Table of band gap and volume per atom: crystals that contain oxygen

Below are the band gap and volume per atom for 20 crystals that contain oxygen. All values are my own calculations, done with LDA in SIESTA 5.4.2.

<table>
<tr><th>crystal</th><th>structure</th><th>band gap (eV)</th><th>volume per atom (Å³)</th></tr>
<tr><td>ZrTiO4</td><td>R-3m</td><td>1.534</td><td>9.76</td></tr>
<tr><td>GeSnBr2O2</td><td>P4mm</td><td>0.000</td><td>17.42</td></tr>
<tr><td>BaZrO3</td><td>cubic perovskite</td><td>3.083</td><td>14.31</td></tr>
<tr><td>Ca2NbFeO6</td><td>P4/mmm</td><td>0.000</td><td>11.25</td></tr>
<tr><td>AgTcO4</td><td>I4_1/a</td><td>1.010</td><td>12.35</td></tr>
<tr><td>Bi2S2O</td><td>P4/nmm</td><td>0.836</td><td>21.33</td></tr>
<tr><td>Ba3SnO4</td><td>I4/mmm</td><td>0.000</td><td>18.72</td></tr>
<tr><td>Li2O</td><td>Pn-3m</td><td>2.721</td><td>11.74</td></tr>
<tr><td>Ir3WO8</td><td>P2/m</td><td>0.000</td><td>10.49</td></tr>
<tr><td>AuMo2SbO8</td><td>P2</td><td>0.591</td><td>12.50</td></tr>
<tr><td>TiVO4</td><td>Pmc2_1</td><td>0.000</td><td>15.17</td></tr>
<tr><td>PdO</td><td>P4_2/mmc</td><td>0.000</td><td>11.97</td></tr>
<tr><td>SnO2</td><td>fluorite</td><td>0.000</td><td>10.98</td></tr>
<tr><td>SiO2</td><td>C2/m</td><td>5.385</td><td>8.89</td></tr>
<tr><td>Mg3CdO4</td><td>Amm2</td><td>1.737</td><td>13.27</td></tr>
<tr><td>ScInO3</td><td>R32</td><td>2.848</td><td>11.94</td></tr>
<tr><td>Ti2NbWO8</td><td>Pm</td><td>0.000</td><td>10.65</td></tr>
<tr><td>HfWO4</td><td>Pc</td><td>0.000</td><td>10.54</td></tr>
<tr><td>Hf2In2O7</td><td>C2/m</td><td>2.525</td><td>14.46</td></tr>
<tr><td>CaMoO4</td><td>I4_1/a</td><td>3.154</td><td>12.14</td></tr>
</table>

Bi2S2O has the largest volume per atom in the table, 21.33 Å³, and SiO2 has the smallest volume per atom, 8.89 Å³. In this set, knowing the volume per atom of a crystal tells me little about its band gap. Li2O and PdO have nearly the same volume per atom (11.74 Å³ and 11.97 Å³) but clearly different band gaps: 2.721 eV and 0.000 eV. Measured band gaps are usually larger than those calculated with LDA. Volumes from LDA tend to be a little smaller than measured ones, which makes the densities a little too high.